Calculated electron affinity and minimum direct gap of films that contain cadmium

This table holds calculated electron affinity and minimum direct gap for 6 films that contain cadmium. The method is PBEsol, the program GPAW with local orbitals. Before these calculations, all structures had been relaxed with r2SCAN.

\begin{tabular}{lrrrr}
\hline
crystal & crystal structure & film & electron affinity (eV) & minimum direct gap (eV) \\
\hline
CdGeP2(110) & I-42d & 6.1 Å & 4.7 & 0.633 \\
Cd3SeS2(010) & Imm2 & 12.6 Å & 4.6 & 1.231 \\
CdS(10-10) & wurtzite & 10.7 Å & 4.6 & 1.440 \\
Cd2SeS(100) & Pmn2\_1 & 8.4 Å & 4.4 & 1.523 \\
ZnCd2Te2Se(010) & Imm2 & 4.4 Å & 3.6 & 1.648 \\
HgCdTe2(11-20) & P3m1 & 4.6 Å & 3.2 & 2.078 \\
\hline
\end{tabular}

A larger electron affinity tends to go with a smaller minimum direct gap.